Results for crystals of space group Cc that contain tellurium: calculated lattice parameter c and density

This table reports calculated lattice parameter c and density for 7 crystals of space group Cc that contain tellurium. All values come from PBE calculations performed in GPAW 26.7.0.

\begin{tabular}{lrr}
\hline
crystal & c (Å) & density (g/cm³) \\
\hline
CsGaTeS & 6.4184 & 3.86 \\
GeTe4C & 6.3221 & 4.98 \\
AlAgTeSe & 7.2080 & 5.03 \\
Ga2Te3 & 7.3170 & 5.29 \\
Zn3BeTe4 & 7.3819 & 5.40 \\
GaCuTeSe & 7.1569 & 5.55 \\
ZnCdHgTe3 & 7.9314 & 6.24 \\
\hline
\end{tabular}

Among the crystals in the table, ZnCdHgTe3 has the largest lattice parameter c, at 7.9314 Å, and GeTe4C has the smallest lattice parameter c, at 6.3221 Å. For most pairs of crystals in the table, the one with the higher density also has the larger lattice parameter c. GaCuTeSe and Ga2Te3 go against this tendency. GaCuTeSe has the higher density of the two (5.55 g/cm³ against 5.29 g/cm³). Yet its lattice parameter c is smaller: 7.1569 Å against 7.3170 Å.